Calculated maximum shift of a host atom, outward shift of the neighbours and maximum gap near the Fermi level of carbon vacancies

I calculated the maximum shift of a host atom, outward shift of the neighbours and maximum gap near the Fermi level of 15 carbon vacancies with PBEsol, using the unnamed plane-wave code, and put the results in the table below.

```
crystal	crystal structure	defect	max. shift of a host atom (Å)	mean outward shift of neighbours (Å)	max. gap near the Fermi level (eV)
SiC	P6_3mc	C vacancy (site 1 of 2), cell of 71 atoms	0.04	-0.017	1.3
ZnCO3	R-3c	C vacancy, cell of 39 atoms	0.07	-0.014	2.3
GeC	P3m1	C vacancy (site 3 of 5), cell of 29 atoms	0.08	-0.073	0.5
VGaC2	Cm	C vacancy (site 5 of 10), cell of 39 atoms	0.08	-0.045	0.2
Si2C3	R3m	C vacancy (site 1 of 6), cell of 39 atoms	0.09	0.006	0.2
SnC	P6_3mc	C vacancy (site 4 of 4), cell of 47 atoms	0.11	-0.101	0.3
HfSi4C5	I-4	C vacancy (next to 4 Si), cell of 39 atoms	0.12	0.107	1.0
ZrSiC2	P3m1	C vacancy (next to 1 Si and 3 Zr), cell of 31 atoms	0.14	-0.094	0.5
BC2N	P222_1	C vacancy (next to 2 C and 2 N), −0.8% biaxial strain in the (010) plane, cell of 63 atoms	0.17	0.145	1.4
TiSiC2	R3m	C vacancy (next to 3 Si and 1 Ti), cell of 63 atoms	0.21	0.036	0.9
B4C	R-3m	C vacancy (2-fold site), cell of 59 atoms	0.26	0.261	0.3
ScInCS	P3m1	C vacancy, cell of 35 atoms	0.29	-0.051	0.5
GeC3	P-4m2	C vacancy (next to 2 C), cell of 31 atoms	0.33	0.322	0.3
CsCuC2	P4_2/mmc	C vacancy, cell of 31 atoms	0.59	-0.592	1.0
K2CO3	C2/c	C vacancy, cell of 35 atoms	0.80	-0.333	2.5
```

In this set, the outward shift of the neighbours and the maximum gap near the Fermi level don't seem to be connected in any obvious way.